## Formation energy, density and mean nearest-neighbour distance across crystals that contain gallium

For 7 crystals that contain gallium, we calculated the formation energy, density and mean nearest-neighbour distance with PBE, using Quantum ESPRESSO, and collect the results here. Mean atomic mass is set by the formula alone and is not a calculated quantity.

```
crystal,formation energy (eV/atom),density (g/cm³),mean atomic mass (u),mean nearest-neighbour distance (Å)
Al2GaH9 (P-3m1),0.10,1.8,11.1,1.72
Sc4GaInN6 (Pmmn),-1.18,5.4,37.4,2.20
ScGa2InO6 (R3),-2.14,5.9,39.5,1.99
Al2GaInAs2N2 (Cmm2),-0.27,4.9,52.0,2.12
Al2Ga4Sb3P3 (P-4m2),-0.25,4.4,65.9,2.49
Ga3InSbAs3 (Amm2),-0.21,5.2,83.8,2.56
GaInBiP (Pmm2),-0.05,5.9,106.1,2.59
```

Looking across the table, mean atomic mass and mean nearest-neighbour distance mostly move together, a higher mean atomic mass usually meaning a larger mean nearest-neighbour distance. ScGa2InO6 runs against this trend: its mean atomic mass is higher than that of Sc4GaInN6 (39.5 u against 37.4 u), yet its mean nearest-neighbour distance, at 1.99 Å, is smaller than the 2.20 Å of Sc4GaInN6. In this set, the mean nearest-neighbour distance is largest for GaInBiP (2.59 Å) and smallest for Al2GaH9 (1.72 Å).